## Table of elastic constant C13 and shear modulus for crystals of space group P4/mmm

This table gives elastic constant C13 and shear modulus for 9 crystals of space group P4/mmm. They were computed in the unnamed code at the PBE level.

\begin{tabular}{lrr}
\hline
crystal & C13 (GPa) & shear modulus (GPa) \\
\hline
NaSc2CuTe4 & 28.8 & 25.58 \\
Ba2HfPbO6 & 67.1 & 77.27 \\
Ba2TiSnO6 & 90.4 & 95.70 \\
Ba2ZrPbO6 & 67.4 & 75.75 \\
KLaHf2O6 & 92.7 & 90.24 \\
Ba2SrZr3O9 & 76.9 & 90.16 \\
Sr2ZrHfO6 & 73.0 & 92.97 \\
Ba2TiPbO6 & 68.1 & 77.94 \\
NaLaTi2O6 & 121.0 & 92.57 \\
\hline
\end{tabular}

The shear modulus and the elastic constant C13 tend to rise together: a higher shear modulus usually goes with a higher elastic constant C13. Compare Ba2TiSnO6 and NaLaTi2O6: the shear modulus is 95.70 GPa for Ba2TiSnO6 and 92.57 GPa for NaLaTi2O6, while the elastic constant C13 is 90.4 GPa and 121.0 GPa. So the crystal with the higher shear modulus here has the lower elastic constant C13. The elastic constant C13 is highest for NaLaTi2O6 (121.0 GPa) and lowest for NaSc2CuTe4 (28.8 GPa). The mean elastic constant C13 is 93.2 GPa for the 3 crystals that contain titanium and 67.7 GPa for the others. Not all crystals listed here are known to be makeable, and calculations of this kind cannot show it. Some exist only on paper.